Volume per atom and shear modulus of crystals of space group P4/mmm

The table below lists 10 crystals of space group P4/mmm with their volume per atom and shear modulus, all of them calculated with PBEsol in the unnamed code.

```
crystal     volume per atom (Å³)  shear modulus (GPa)
NiPt                        12.8                  106
CuRu3                       13.0                  140
Al2PtRu                     13.5                  113
NbWSi4                      13.9                  170
TaAl5CuW                    14.9                   96
Ba2TaSbO6                   14.9                   66
NbRu                        15.5                   58
Ti2AlMo                     15.7                   62
HgPbSeS                     24.4                   23
CaSn3Se2S2                  24.8                   30
```

If you sort by volume per atom, the shear moduli tend to drop as you go, so a larger volume per atom mostly goes with a lower shear modulus. Compare NbWSi4 with NiPt. The volume per atom is larger for NbWSi4 (13.9 Å³ against 12.8 Å³), but the shear modulus of NbWSi4 is higher (170 GPa against 106 GPa). CaSn3Se2S2 comes out with the largest volume per atom in the table, 24.8 Å³, while NiPt has the smallest, 12.8 Å³.